Calculated entropy at 298 K and elastic constant C33 in crystals of space group R3m that contain arsenic

This table covers 17 crystals of space group R3m that contain arsenic. For each crystal it gives entropy at 298 K and elastic constant C33, as calculated with PBEsol in VASP 6.6.1. These results say nothing about whether each crystal can be synthesized. Some of the crystals exist only on paper.

| crystal | entropy at 298 K (J/(K·mol of atoms)) | C33 (GPa) |
|---|---|---|
| GaIn3As3P | 36.22 | 118 |
| AlBAsN | 13.94 | 349 |
| Al2AsP | 24.15 | 153 |
| Ga4SbAs2P | 32.79 | 135 |
| Al3GaAs3P | 27.19 | 147 |
| Ga4AsP3 | 27.68 | 167 |
| AlBAs2 | 22.61 | 228 |
| GaAl3As4 | 28.79 | 141 |
| Al4SbAs2P | 27.39 | 137 |
| Al3InAs4 | 30.32 | 131 |
| In2SbAs | 41.75 | 89 |
| In4SbAs2P | 38.76 | 99 |
| InBAs2 | 30.02 | 186 |
| Al2SbAs | 30.44 | 120 |
| In4AsP3 | 33.80 | 119 |
| GaInAs2 | 36.17 | 122 |
| GaInAsP | 32.48 | 134 |

The elastic constant C33 ranges from 89 GPa for In2SbAs to 349 GPa for AlBAsN. The entropy at 298 K and the elastic constant C33 tend to move in opposite directions in this table. One exception is InBAs2. Its entropy at 298 K of 30.02 J/(K·mol of atoms) exceeds the 27.19 J/(K·mol of atoms) of Al3GaAs3P. Its elastic constant C33, 186 GPa, is nevertheless higher than the 147 GPa of Al3GaAs3P. The tendency also fails for Ga4SbAs2P and Al3InAs4. Ga4SbAs2P has the higher entropy at 298 K, with 32.79 J/(K·mol of atoms) compared with 30.32 J/(K·mol of atoms). Its elastic constant C33 of 135 GPa is nonetheless higher than the value of 131 GPa for Al3InAs4. Crystals that contain boron number 3. Their elastic constant C33 averages 254 GPa. The rest average 129 GPa.